## Electron affinity, ionisation energy and band gap for a set of films with (010) faces

The table lists the electron affinity, ionisation energy and band gap of 8 films with (010) faces, calculated with PBEsol in GPAW 26.7.0.

| crystal | crystal structure | film | electron affinity (eV) | ionisation energy (eV) | band gap (eV) |
|---|---|---|---|---|---|
| Cd4Se3S(010) | Cm | 6.4 Å | 4.08 | 5.9 | 1.81 |
| Mg2SiO4(010) | Pbam | 8.8 Å | 2.28 | 5.9 | 3.65 |
| AgBiO2(010) | C2/m | 5.3 Å | 3.52 | 4.8 | 1.30 |
| ZrTiO4(010) | P2_1/m | 7.7 Å | 3.62 | 7.4 | 3.80 |
| Al2GaSb3(010) | Imm2 | 13.0 Å | 4.19 | 4.7 | 0.56 |
| Al3InAs4(010) | Cm | 10.2 Å | 4.49 | 5.3 | 0.76 |
| Li2TiO3(010) | Immm | 3.9 Å | 2.75 | 6.0 | 3.28 |
| Sc2S3(010) | C2/m | 10.9 Å | 4.22 | 5.5 | 1.32 |

The band gap ranges from 0.56 eV for Al2GaSb3(010) to 3.80 eV for ZrTiO4(010). A larger band gap is mostly accompanied by a higher ionisation energy in this table. Although the band gap of Mg2SiO4(010) (3.65 eV) is larger than that of Li2TiO3(010) (3.28 eV), the ionisation energy of Mg2SiO4(010) (5.9 eV) is lower than that of Li2TiO3(010) (6.0 eV).